### A comparison of change in volume per atom and distance to the site's neighbours in point defects in crystals that contain aluminium

For this report, 6 point defects in crystals that contain aluminium were studied. Their change in volume per atom and distance to the site's neighbours, as calculated with PBE in Quantum ESPRESSO 7.5, are shown in the table.

\begin{tabular}{lrrrr}
\hline
crystal & crystal structure & defect & change in volume (\%) & mean distance to neighbours (Å) \\
\hline
AlCuTe2 & P3m1 & 25\% Cl & -5.2 & 2.8293 \\
AlGaIn2Sb4 & R3m & Hg-doped, cell of 32 atoms & -0.4 & 2.8099 \\
YScAlN3 & P3m1 & 3.7\% Se & 2.5 & 2.5404 \\
AlNi & CsCl type & Co-doped, cell of 32 atoms & -0.3 & 2.4949 \\
AlInO3 & R32 & 12.5\% Cd & 3.0 & 2.2714 \\
YSc3Al2N6 & P3m1 & 5.56\% C & 0.7 & 2.2666 \\
\hline
\end{tabular}

- When the crystals are compared, those with a larger change in volume per atom usually show a smaller distance to the site's neighbours, though there may be exceptions.
- YScAlN3 with 3.7% Se and Co-doped AlNi go against this tendency. YScAlN3 with 3.7% Se has the larger change in volume per atom of the two (2.5 % against -0.3 %), but its distance to the site's neighbours (2.5404 Å) is larger than that of Co-doped AlNi (2.4949 Å).
- Among these crystals, the change in volume per atom is largest for AlInO3 with 12.5% Cd (3.0 %) and smallest for AlCuTe2 with 25% Cl (-5.2 %).